## Calculated density and mean nearest-neighbour distance for crystals of space group Imm2 that contain arsenic

The values in this table are density and mean nearest-neighbour distance for 9 crystals of space group Imm2 that contain arsenic, calculated in VASP 6.6.1 at the PBE level. The average atomic mass is just a consequence of the composition, so it is not an output of the calculations.

```
crystal      density (g/cm³)  mean nearest-neighbour distance (Å)  mean atomic mass (u)
AlB4Sb3As2               5.3                               2.2048                  58.5
AlIn2As3                 4.9                               2.5461                  80.2
AlGa2As3                 4.6                               2.4834                  65.2
BaSrAs                   4.5                               3.2620                 100.0
Al3Ga2Sb4As              4.5                               2.6418                  78.2
Al2InSbAs2               4.4                               2.5702                  73.4
Al4GaIn2As7              4.4                               2.5069                  66.6
InAsTeS2                 4.0                               2.4903                  76.3
Al5Sb4As                 4.0                               2.6158                  69.7
```

In most cases, a crystal whose mean atomic mass is higher also has a mean nearest-neighbour distance that is larger. The trend does not hold everywhere. AlIn2As3 has a higher mean atomic mass than Al5Sb4As (80.2 u vs. 69.7 u), and still its mean nearest-neighbour distance (2.5461 Å) is smaller than that of Al5Sb4As (2.6158 Å). The largest mean nearest-neighbour distance in the table belongs to BaSrAs (3.2620 Å), and the smallest to AlB4Sb3As2 (2.2048 Å).

Keep in mind that volumes from PBE tend to be slightly larger than measured, which makes the densities slightly too low.